### Calculated distance to the site's neighbours and change in volume per atom of point defects in crystals that contain indium

For 13 point defects in crystals that contain indium, the distance to the site's neighbours and change in volume per atom were calculated with PET-OMat-S+D3(BJ), using UPET. The results are given in the table below.

| crystal | crystal structure | defect | mean distance to neighbours (Å) | change in volume (%) |
|---|---|---|---|---|
| AlInP2 | R3m | Cd-doped, cell of 52 atoms | 2.5102 | 0.03 |
| Ga3InTeSe3 | P3m1 | 8.33% Bi | 2.6946 | 2.10 |
| CuInS2 | I-42d | 10% Pt | 2.3692 | 0.73 |
| In2SeS | P6_3mc | Cd-doped, cell of 32 atoms | 2.6738 | −0.31 |
| GaInTeSe | P3m1 | 25% As | 2.4642 | −3.24 |
| AlInSbAs | P3m1 | Zn-doped, cell of 36 atoms | 2.5746 | −0.22 |
| Al2GaIn2Sb5 | Cm | 16.7% Hg | 2.7824 | −0.31 |
| In4As3P | P-42m | 8.33% S, +1.6% biaxial strain in the (001) plane | 2.6869 | −0.22 |
| Sc3InN4 | P2/c | Hg-doped, cell of 32 atoms | 2.4052 | 0.96 |
| In4TeSeS2 | P3m1 | Cl-doped, cell of 32 atoms | 2.7432 | 1.16 |
| AlIn5AsP5 | P3m1 | Cd-doped, cell of 48 atoms | 2.5762 | 0.80 |
| In2O3 | R3m | Ce-doped, cell of 35 atoms | 2.1757 | 1.85 |
| InAgSe2 | I-42d | Cd-doped, cell of 32 atoms | 2.6384 | −0.31 |

The distance to the site's neighbours ranges from 2.1757 Å for Ce-doped In2O3 to 2.7824 Å for Al2GaIn2Sb5 with 16.7% Hg. No clear connection between the change in volume per atom and the distance to the site's neighbours can be seen among these crystals.